### Calculated c-axis product of resistivity and mean free path, Drude plasma energy, Fermi velocity and formation energy of crystals of three elements

Below are the calculated c-axis product of resistivity and mean free path, Drude plasma energy, Fermi velocity and formation energy of 10 crystals of three elements. All values were obtained with PBEsol in the unnamed plane-wave code.

\begin{tabular}{lrrrr}
\hline
crystal & c-axis product of resistivity and mean free path (×10⁻¹⁶ Ω m²) & Drude plasma energy (eV) & mean Fermi velocity (×10⁵ m/s) & formation energy (eV/atom) \\
\hline
TiAgS2 (P-3m1) & 42.84 & 3.68 & 3.36 & -0.93 \\
HfTaC (P3m1) & 8.40 & 4.56 & 3.05 & -0.64 \\
ZrHfB2 (P4/mmm) & 7.16 & 6.93 & 6.62 & -0.42 \\
TiAlAg (I4mm) & 19.21 & 3.75 & 3.79 & -0.24 \\
WMoC2 (P-6m2) & 22.65 & 3.82 & 5.49 & -0.24 \\
CuAuSn2 (P-3m1) & 11.85 & 7.81 & 11.32 & -0.16 \\
TiTaSi (P3m1) & 39.96 & 4.18 & 3.18 & -0.12 \\
TaVGe (P3m1) & 15.66 & 3.59 & 3.12 & 0.08 \\
TiIn2Ag (P3m1) & 50.81 & 3.04 & 2.67 & 0.09 \\
TaSiB2 (R-3m) & 6.36 & 6.66 & 5.58 & 0.28 \\
\hline
\end{tabular}

- The highest Fermi velocity in the table belongs to CuAuSn2, at 11.32 ×10⁵ m/s. The lowest Fermi velocity belongs to TiIn2Ag, at 2.67 ×10⁵ m/s.
- The Fermi velocity is mostly higher where the Drude plasma energy is higher, though not in every case.
- The tendency does not hold for HfTaC and TiAgS2. The Drude plasma energy of HfTaC is higher, 4.56 eV against 3.68 eV, but its Fermi velocity, 3.05 ×10⁵ m/s, is lower than that of TiAgS2, 3.36 ×10⁵ m/s.
- One more deviation occurs between TiTaSi and TiAlAg. Despite the higher Drude plasma energy of TiTaSi (4.18 eV, compared with 3.75 eV for TiAlAg), its Fermi velocity is lower: 3.18 ×10⁵ m/s against 3.79 ×10⁵ m/s.
- The mean Fermi velocity is 3.25 ×10⁵ m/s among the 4 crystals that contain titanium and 5.86 ×10⁵ m/s among the others.